This table gives calculated values of basal-plane lattice thermal conductivity at 300 K, longitudinal speed of sound and basal-plane thermal expansion coefficient at 300 K for 9 crystals of space group R-3m that contain sulfur. The calculations were done with PBEsol in VASP 6.6.1.

| crystal | basal-plane lattice thermal conductivity at 300 K (W/(m K)) | longitudinal speed of sound (km/s) | basal-plane thermal expansion coefficient at 300 K (×10⁻⁶/K) |
|---|---|---|---|
| KYS2 | 5.96 | 5.2 | 12 |
| RbLuS2 | 5.49 | 4.1 | 12 |
| RbScS2 | 4.89 | 5.3 | 14 |
| RbYS2 | 4.67 | 4.8 | 12 |
| RbLaS2 | 3.58 | 4.2 | 11 |
| YTlS2 | 2.48 | 3.9 | 13 |
| KBiS2 | 2.42 | 3.9 | 18 |
| RbBiS2 | 2.02 | 3.7 | 19 |
| InTlS2 | 1.36 | 3.6 | 9 |

- The longitudinal speed of sound ranges from 3.6 km/s for InTlS2 up to 5.3 km/s for RbScS2.
- There is a tendency here: the higher the longitudinal speed of sound, the higher the basal-plane lattice thermal conductivity at 300 K. It does not hold for every pair.
- Compared with RbLuS2, RbYS2 has the higher longitudinal speed of sound (4.8 km/s against 4.1 km/s), yet its basal-plane lattice thermal conductivity at 300 K of 4.67 W/(m K) is lower than the 5.49 W/(m K) of RbLuS2.
- The series RbScS2 5.3 km/s, RbYS2 4.8 km/s, RbLaS2 4.2 km/s changes just one element, going down a group of the periodic table. At each step, the longitudinal speed of sound decreases.